The values in the table below are the mean nearest-neighbour distance and formation energy of 10 crystals of two elements, calculated with PET-OMAD-S using UPET 0.3.1. The column with the mean atomic mass needs no calculation, as it is fixed by the formula.

```
crystal	mean nearest-neighbour distance (Å)	mean atomic mass (u)	formation energy (eV/atom)
LaSb2 (Cmce)	3.07	127	-0.83
LaHg3 (Cu3Au type)	3.31	185	-0.45
TaAl3 (I4/mmm)	2.71	65	-0.31
Nb3Si (Cu3Au type)	2.85	77	-0.27
InAu3 (Fm-3m)	2.86	176	-0.09
GeS2 (rutile)	2.33	46	-0.09
Mg3Ru2 (P4_132)	2.69	55	-0.09
ZnAl2 (P-3m1)	2.75	40	0.01
Cu6Ag (C2/m)	2.51	70	0.05
Ge5Sn3 (Cm)	2.56	90	0.07
```

The mean nearest-neighbour distance and the formation energy broadly run against each other here, so that a larger mean nearest-neighbour distance usually comes with a lower formation energy. InAu3 and TaAl3 go against the trend. With a mean nearest-neighbour distance of 2.86 Å, InAu3 lies above TaAl3 at 2.71 Å, while its formation energy is higher, at -0.09 eV/atom against -0.31 eV/atom. A further case is ZnAl2 set against GeS2. Even though the mean nearest-neighbour distance of ZnAl2 (2.75 Å) is larger than that of GeS2 (2.33 Å), its formation energy is higher, at 0.01 eV/atom compared with -0.09 eV/atom for GeS2. The mean nearest-neighbour distance ranges from 2.33 Å for GeS2 up to 3.31 Å for LaHg3.